The table below collects the minimum direct gap and density of 9 crystals that contain scandium, all of which were calculated at the PBE level with VASP.

| crystal | structure | minimum direct gap (eV) | density (g/cm³) |
|---|---|---|---|
| ScAl5WO12 | P1 | 3.1 | 4.969 |
| Sr2ScNbO6 | I4/m | 3.0 | 5.070 |
| Ca2ScTaO6 | Amm2 | 2.8 | 4.960 |
| Y2ScInN4 | I4/mmm | 0.5 | 5.995 |
| Ba2ScTaO6 | Fm-3m | 3.0 | 6.890 |
| SrSc2TiO6 | R32 | 2.3 | 4.104 |
| Sc2AlIn2N5 | I4mm | 0.5 | 5.926 |
| LiScS2 | P3m1 | 1.6 | 2.125 |
| ScAl2Ga3N6 | P3m1 | 2.4 | 4.578 |

No consistent connection between the density and the minimum direct gap emerges from these data. Those 5 crystals in the table that contain oxygen show a mean minimum direct gap of 2.8 eV, the rest one of 1.2 eV.

Whether all of these crystals can be made is not something calculations of this kind can settle, and some of them exist only on paper.